### Calculated minimum direct gap and volume per atom of crystals of two elements

Below are 18 crystals of two elements with their minimum direct gap and volume per atom. The values come from calculations with LAK, run in VASP.

| crystal | minimum direct gap (eV) | volume per atom (Å³) |
|---|---|---|
| AlP (zinc blende) | 4.4 | 20.77 |
| SiO2 (Fd-3m) | 5.6 | 16.82 |
| La2O3 (P-3m1) | 4.4 | 16.97 |
| ZrO2 (P4_2/nmc) | 4.8 | 11.68 |
| ZnSe (wurtzite) | 2.2 | 23.81 |
| Mg3Sb2 (P-3m1) | 1.7 | 26.86 |
| SiC (P3m1) | 3.8 | 10.40 |
| SnO2 (Pa-3) | 1.8 | 11.32 |
| GaAs (R-3m) | 0.9 | 24.38 |
| KBr (CsCl type) | 5.2 | 31.12 |
| BaS (rock salt) | 2.9 | 33.93 |
| KI (rock salt) | 4.5 | 43.89 |
| SiC3 (P3m1) | 4.0 | 8.18 |
| OsSi (P2_13) | 0.8 | 13.68 |
| MoO3 (ReO3 type) | 1.5 | 13.86 |
| Si5Ge3 (Amm2) | 1.2 | 21.68 |
| BaB6 (Pm-3m) | 0.3 | 11.34 |
| Pb2O3 (P2_1/c) | 1.5 | 16.15 |

In this table, the volume per atom does not clearly track the minimum direct gap. KI has the largest volume per atom in the table, 43.89 Å³. SiC3 has the smallest volume per atom, 8.18 Å³.